Here we turn to 13 crystals of space group P4_2/mmc. Their maximum zone-centre phonon frequency without LO shift and elastic constant C12, as listed in the table, come from calculations with MACE-MPA-0 performed in MACE.

| crystal | max. phonon at Γ, no LO shift (cm⁻¹) | C12 (GPa) |
|---|---|---|
| MnPtBi | 159 | 61.8 |
| TaW3 | 177 | 163.6 |
| MnPtSn | 184 | 79.7 |
| CuSe | 218 | 24.4 |
| ReW3 | 221 | 202.8 |
| MnPtAs | 230 | 88.4 |
| NbNiSi | 245 | 160.6 |
| CuS | 303 | 29.7 |
| PtS | 393 | 58.7 |
| CuO | 459 | 73.0 |
| BaSrHfPbO6 | 736 | 96.9 |
| BaSrHfSnO6 | 761 | 95.4 |
| BaSrHfTiO6 | 822 | 100.5 |

No crystal in the table exceeds BaSrHfTiO6 in maximum zone-centre phonon frequency without LO shift (822 cm⁻¹), and none falls below MnPtBi (159 cm⁻¹). No clear relation between elastic constant C12 and maximum zone-centre phonon frequency without LO shift emerges from this table. Down the group, the maximum zone-centre phonon frequency without LO shift declines without interruption: CuO 459 cm⁻¹, CuS 303 cm⁻¹, CuSe 218 cm⁻¹. Of the crystals listed, 3 contain barium. Their mean maximum zone-centre phonon frequency without LO shift is 773 cm⁻¹, against 259 cm⁻¹ for the remainder.